Calculated minimum direct gaps of crystals that contain oxygen

For 15 crystals that contain oxygen, the minimum direct gaps below were computed with PBE0@PBE using GPAW. The geometries come from an earlier relaxation with PBE. Unlike the other columns, the mean atomic mass is fixed by the formula.

| crystal | structure | minimum direct gap (eV) | mean atomic mass (u) |
|---|---|---|---|
| NaBiO2 | R-3m | 3.3 | 66.0 |
| In2Si2O7 | C2/m | 5.2 | 36.2 |
| SiGeSn2O8 | Immm | 3.6 | 38.8 |
| Au2O3 | Fdd2 | 3.3 | 88.4 |
| W2TeO9 | Cmmm | 3.7 | 53.3 |
| Ba2TaBiO6 | R-3 | 4.5 | 76.1 |
| HfSnO4 | Pnc2 | 5.2 | 60.2 |
| Zn2CdO3 | Imm2 | 2.4 | 48.5 |
| SiO2 | P6_322 | 8.1 | 20.0 |
| Al2O3 | R3m | 6.4 | 20.4 |
| Ba2ZrSnO6 | P4/mmm | 4.6 | 58.1 |
| SiO2 | I-4 | 8.2 | 20.0 |
| KYZr2O6 | Amm2 | 6.8 | 40.6 |
| SiO2 | P2_13 | 8.2 | 20.0 |
| ZnO | wurtzite | 3.2 | 40.7 |

- Averaged over the 5 crystals that contain silicon, the minimum direct gap is 6.7 eV, against 4.3 eV for the remainder.
- In most pairs of crystals, the one with the larger minimum direct gap has the lower mean atomic mass.
- The trend fails for Ba2TaBiO6 against Zn2CdO3. With the larger minimum direct gap (4.5 eV against 2.4 eV), Ba2TaBiO6 has the higher mean atomic mass (76.1 u against 48.5 u).